We calculated the mean nearest-neighbour distance and surface energy of 13 films that contain platinum with EAM, using LAMMPS, and list them in the following table.

```
crystal,crystal structure,film,mean nearest-neighbour distance (Å),surface energy (J/m²)
FePt(110),P4/mmm,11.4 Å,2.59,2.680
FeNiPt(11-20),P3m1,5.3 Å,2.49,2.465
NiPt2(0001),CdI2 type,19.4 Å,2.56,2.465
Ni2Pt(10-11),P-3m1,4.3 Å,2.46,2.410
Cu2Pt(100),I4/mmm,5.5 Å,2.51,2.333
PdPt4(100),C2/m,12.0 Å,2.67,2.289
AlCu3Pt4(100),I4/mmm,7.9 Å,2.59,2.277
PdPt2(110),I4/mmm,3.9 Å,2.64,2.215
PdPt(11-20),R-3m,8.2 Å,2.65,2.203
Fe3CoNiPt(11-20),P3m1,6.0 Å,2.42,2.123
Ni5Pt(110),Pmmm,6.3 Å,2.49,2.062
Fe3Pd2Pt(110),P4/mmm,3.8 Å,2.55,2.062
AuPt(110),P4/mmm,11.9 Å,2.79,0.845
```

Values of surface energy range from 0.845 J/m² for AuPt(110) to 2.680 J/m² for FePt(110). The table shows no clear relation between surface energy and mean nearest-neighbour distance.